Calculated birefringence, band gap, refractive index and static permittivity (method r2SCAN, code unnamed) are tabulated for 16 crystals of space group R3m.

```
crystal     birefringence, extraordinary less ordinary index  band gap (eV)  long-wavelength refractive index  static relative permittivity
Na3TaSe3S                                             −0.021           3.13                              1.55                          3.16
K2BrClO6                                              −0.128           4.84                              1.59                          5.86
RbBrO3                                                −0.133           4.39                              1.65                          5.90
KBrO3                                                 −0.133           4.20                              1.66                          6.26
RbIO3                                                 −0.133           3.23                              1.82                          7.47
Mg2SeS                                                 0.009           3.46                              2.00                          6.55
ScAlSb2O6                                             −0.097           3.72                              2.13                         12.99
CuCSN                                                  0.555           2.38                              2.14                          5.34
RbKNb2O6                                              −0.117           2.90                              2.19                         25.29
KNbO3                                                 −0.098           2.75                              2.21                         33.37
ZnBeS2                                                 0.029           3.29                              2.28                          8.01
ZnBe3SeS3                                              0.020           2.02                              2.30                          7.89
Zn3Be2SeS4                                             0.028           2.69                              2.33                          8.41
ZnBeSe2                                                0.028           2.90                              2.44                          8.60
ZnBeTe2                                                0.025           2.19                              2.71                          9.39
Al4GaAsP4                                             −0.007           1.74                              2.81                         10.03
```

Where the band gap is larger, the refractive index is usually lower. ScAlSb2O6 has a larger band gap than Na3TaSe3S, 3.72 eV against 3.13 eV, but a higher refractive index, 2.13 against 1.55. This runs against the trend. ZnBeSe2 and CuCSN also depart from the trend. The band gap of ZnBeSe2 is larger, 2.90 eV compared with 2.38 eV, but its refractive index of 2.44 is higher than the 2.14 of CuCSN.